For 13 oxygen-doped crystals that contain nitrogen I computed the change in volume per atom, distance to the site's neighbours and substitution energy using PBE as implemented in VASP. The values are collected below.

```
crystal	crystal structure	defect	change in volume (%)	mean distance to neighbours (Å)	substitution energy (eV)
Nb4N3	I4/mmm	O-doped, cell of 35 atoms	0.20	2.27	-1.137
Sc2InN3	P-3m1	O-doped, cell of 24 atoms	-0.03	2.35	-2.534
Ge3N4	P6_3/m	O-doped, cell of 28 atoms	1.94	1.94	-0.652
InN	zinc blende	O-doped, cell of 32 atoms	0.64	2.26	-2.734
Mg2SiSnN4	I-4	O-doped, cell of 32 atoms	0.89	1.72	-1.739
Hf6CN5	P-3m1	O-doped, cell of 36 atoms	0.18	2.37	-1.303
GaInN2	R3m	O-doped, cell of 28 atoms	0.80	2.15	-2.312
WMo3N4	P-3m1	O-doped, cell of 32 atoms	0.42	2.24	-0.455
Sr2NCl	R-3m	O-doped, cell of 28 atoms	-1.21	2.66	-2.867
GaInAsN	R3m	O-doped, cell of 28 atoms	1.17	1.98	-2.418
ZrHf2CN	R3m	O-doped, cell of 35 atoms	-0.14	2.33	-1.461
AlN	P6_3/mmc	O-doped, cell of 32 atoms	1.36	2.05	0.219
Si3N4	P6_3/m	O-doped, cell of 42 atoms	0.48	1.82	1.134
```

Of all entries, O-doped Sr2NCl comes out with the largest distance to the site's neighbours (2.66 Å), while O-doped Mg2SiSnN4 has the smallest (1.72 Å). As a rule, a larger distance to the site's neighbours goes with a smaller change in volume per atom in this table. An exception I find is O-doped AlN, whose distance to the site's neighbours (2.05 Å) is larger than that of O-doped Si3N4 (1.82 Å) while its change in volume per atom (1.36 %) is larger than that of O-doped Si3N4 (0.48 %). The defect energies are for neutral defects, with atoms exchanged with the pure elements.